This table gives calculated values of the densities of states near the Fermi level for 9 crystals that contain carbon. The calculations used WC and were carried out in FLEUR. The atomic positions and cell shapes were taken from earlier relaxations carried out with r2SCAN. The mean atomic mass follows from the formula of each compound and is included for reference, not as a calculated result.

```
crystal             mean atomic mass (u)  DOS within 0.2 eV of the Fermi level (states/eV per atom)
Ti2Mo2CN (I-4m2)                   52.28                                                      0.827
NbWC2 (Pmm2)                       75.19                                                      0.631
Ti2CN (R-3m)                       30.44                                                      0.333
ZrC2 (P6/mmm)                      38.42                                                      0.318
TaC (rock salt)                    96.48                                                      0.312
Ta2C (CdI2 type)                  124.64                                                      0.241
ZrHf3C2N2 (I4/mmm)                 84.84                                                      0.229
Hf2TaC3 (I4/mmm)                   95.66                                                      0.220
SiC (rock salt)                    20.05                                                      0.136
```

The values of the density of states near the Fermi level span the interval between 0.136 states/eV per atom, found for SiC, and 0.827 states/eV per atom, found for Ti2Mo2CN. Within this table, the mean atomic mass and the density of states near the Fermi level show no clear relation to each other.